This table contains 8 point defects in crystals that contain tin and their change in volume per atom and density of states near the Fermi level, each calculated with LDA in CP2K 2026.2.

| crystal | crystal structure | defect | change in volume (%) | DOS within 0.4 eV of the Fermi level (states/eV per atom) |
|---|---|---|---|---|
| Sn2Te2SeS | P3m1 | 12.5% Bi | 0.7 | 0.428 |
| SiSn | Cm | 6.25% Ga | −1.5 | 0.121 |
| SiGeSn2 | P3m1 | As-doped, cell of 32 atoms | 0.8 | 0.180 |
| Si4Ge3Sn | P3m1 | 25% Al | 3.4 | 0.234 |
| Ge5Sn3 | P-43m | 16.7% C | −8.6 | 0.198 |
| Si2Ge3Sn | P3m1 | Al-doped, cell of 24 atoms | 0.7 | 0.116 |
| CdSn5O6 | Pmm2 | 8.33% N | 2.1 | 0.106 |
| GeSn | Pmma | 6.25% In | 0.0 | 0.132 |

No consistent relation between the change in volume per atom and the density of states near the Fermi level is apparent here. The change in volume per atom ranges from −8.6 % for Ge5Sn3 with 16.7% C to 3.4 % for Si4Ge3Sn with 25% Al.